For this entry we calculated the surface energy and work function of 9 films with (100) faces that contain silicon, using PBEsol as implemented in VASP 6.6.1.

| crystal | crystal structure | film | surface energy (J/m²) | work function (eV) |
|---|---|---|---|---|
| PdPtSi2(100) | Pmn2_1 | 3.6 Å | 1.435 | 4.94 |
| Pt2SiGe(100) | Pmn2_1 | 3.6 Å | 1.126 | 4.89 |
| CoCuSi2(100) | Pmn2_1 | 8.5 Å | 1.966 | 4.78 |
| HfSiSe(100) | P4/nmm | 9.0 Å | 1.780 | 4.58 |
| NbWMoSi6(100) | Fmm2 | 9.1 Å | 2.391 | 4.20 |
| LaRhSi3(100) | I4mm | 4.2 Å | 1.448 | 4.15 |
| TiSi(100) | Cmmm | 7.2 Å | 1.748 | 3.95 |
| ScNbSi2(100) | Pmn2_1 | 5.5 Å | 1.991 | 3.91 |
| HfSi(100) | Pnma | 13.6 Å | 2.716 | 2.84 |

On the whole, the work function goes down as the surface energy goes up. Expect some exceptions. For CoCuSi2(100) and LaRhSi3(100) the rule breaks down. The surface energy is 1.966 J/m² for CoCuSi2(100) and 1.448 J/m² for LaRhSi3(100), while the work function is 4.78 eV for CoCuSi2(100) and 4.15 eV for LaRhSi3(100), so the work function of CoCuSi2(100) is larger. NbWMoSi6(100) and TiSi(100) are another exception: NbWMoSi6(100) has the higher surface energy (2.391 J/m² against 1.748 J/m²), yet its work function is larger (4.20 eV against 3.95 eV). The largest work function belongs to PdPtSi2(100), with 4.94 eV, and the smallest work function to HfSi(100), with 2.84 eV.